### Band gaps for crystals of three elements

The values in the table are not measured but calculated: band gaps for 15 crystals of three elements, obtained with HSE06 in the unnamed plane-wave code. The atomic positions and cell shapes come from an earlier relaxation with r2SCAN. No calculation is needed for the mean atomic mass, which is determined by the formula alone.

| crystal | structure | band gap (eV) | mean atomic mass (u) |
|---|---|---|---|
| BaTiF6 | R-3m | 6.7 | 37 |
| InAuSn2 | P4/mmm | 0.0 | 137 |
| Al2NiRu | Heusler | 0.0 | 53 |
| Ga2SbP | P3m1 | 0.0 | 73 |
| InAu2Pd | I-4m2 | 0.0 | 154 |
| YGa2N3 | P2_1/m | 2.2 | 45 |
| ZrTiO4 | Pmma | 3.6 | 34 |
| Ti3NbMn4 | Pmmm | 0.0 | 57 |
| Ba2ZrO4 | I4/mmm | 4.6 | 61 |
| TiZnO3 | R-3 | 4.8 | 32 |
| ZnCdSe2 | R3m | 1.7 | 84 |
| HfSnS4 | I-4 | 2.5 | 71 |
| TiTaGe | P-62m | 0.0 | 100 |
| V2W3N5 | P-6m2 | 0.0 | 72 |
| InCuSe2 | P-4m2 | 0.7 | 84 |

Here the mean atomic mass and the band gap tend to move in opposite directions. Check ZnCdSe2 and Al2NiRu for yourself. ZnCdSe2 has the higher mean atomic mass (84 u, against 53 u for Al2NiRu), yet its band gap (1.7 eV) is larger than that of Al2NiRu (0.0 eV). The 3 crystals that contain oxygen have a mean band gap of 4.3 eV. The others have a mean of 1.1 eV.